Listed: band gap and formation energy of 6 crystals of space group R3m that contain chlorine, computed with PBE in SIESTA. No calculation was needed for the mean atomic mass, which follows directly from the formula.

| crystal | mean atomic mass (u) | band gap (eV) | formation energy (eV/atom) |
|---|---|---|---|
| NaAuBrCl | 83.83 | 0.581 | -0.86 |
| NiAgAsCl | 69.23 | 0.000 | -0.15 |
| NaAgBrCl | 61.55 | 2.397 | -1.15 |
| K2MoBr3Cl3 | 57.80 | 0.000 | -1.43 |
| NaCuBrCl | 50.47 | 1.484 | -1.00 |
| NaLiBrCl | 36.32 | 4.537 | -1.94 |

A tendency is seen: as the mean atomic mass rises, the formation energy mostly rises with it. Against this trend, the formation energy of NaAuBrCl (-0.86 eV/atom) is lower than that of NiAgAsCl (-0.15 eV/atom), even though the mean atomic mass of NaAuBrCl (83.83 u) is higher than that of NiAgAsCl (69.23 u). Of all entries, NiAgAsCl has the highest formation energy (-0.15 eV/atom) and NaLiBrCl the lowest (-1.94 eV/atom). For the series NaCuBrCl -1.00 eV/atom, NaAgBrCl -1.15 eV/atom, NaAuBrCl -0.86 eV/atom, one element moves down its group each time. The formation energy changes direction along the way.

Calculated band gaps at the PBE level are usually lower than measured ones.